Using MACE at the MACE-MPA-0 level, we obtained the density, formation energy and volume per atom of 9 crystals of space group P-3m1 that contain ruthenium, as listed below.

```json
[
  {"crystal": "Ba3CaRu2Se9", "density (g/cm³)": 5.5, "formation energy (eV/atom)": -0.937, "volume per atom (Å³)": 27.623},
  {"crystal": "Ba3CaRu2S9", "density (g/cm³)": 4.3, "formation energy (eV/atom)": -1.002, "volume per atom (Å³)": 24.363},
  {"crystal": "Zr2AlRu3", "density (g/cm³)": 8.7, "formation energy (eV/atom)": -0.687, "volume per atom (Å³)": 16.218},
  {"crystal": "Al3Ru2", "density (g/cm³)": 6.0, "formation energy (eV/atom)": -0.442, "volume per atom (Å³)": 15.698},
  {"crystal": "RuMo", "density (g/cm³)": 11.0, "formation energy (eV/atom)": 0.121, "volume per atom (Å³)": 14.914},
  {"crystal": "Ba3CaRu2O9", "density (g/cm³)": 6.1, "formation energy (eV/atom)": -2.203, "volume per atom (Å³)": 14.544},
  {"crystal": "Co2Ru3", "density (g/cm³)": 10.1, "formation energy (eV/atom)": 0.549, "volume per atom (Å³)": 13.804},
  {"crystal": "Al3RhRu2", "density (g/cm³)": 7.9, "formation energy (eV/atom)": -0.845, "volume per atom (Å³)": 13.553},
  {"crystal": "Zr3HfRu2N6", "density (g/cm³)": 8.7, "formation energy (eV/atom)": -0.792, "volume per atom (Å³)": 11.722}
]
```

RuMo shows the highest density in the set, 11.0 g/cm³, and Ba3CaRu2S9 the lowest, 4.3 g/cm³. There is a clear tendency for the density to be higher in crystals whose formation energy is higher. One departure from this trend involves Ba3CaRu2Se9 and Ba3CaRu2O9: although the formation energy of Ba3CaRu2Se9 is higher (-0.937 eV/atom versus -2.203 eV/atom), its density, 5.5 g/cm³, is lower than that of Ba3CaRu2O9, 6.1 g/cm³. Of the crystals in the table, 3 contain calcium. Their mean density is 5.3 g/cm³, whereas that of the others is 8.7 g/cm³. The density shows no steady trend down the group: Ba3CaRu2O9 6.1 g/cm³, Ba3CaRu2S9 4.3 g/cm³, Ba3CaRu2Se9 5.5 g/cm³.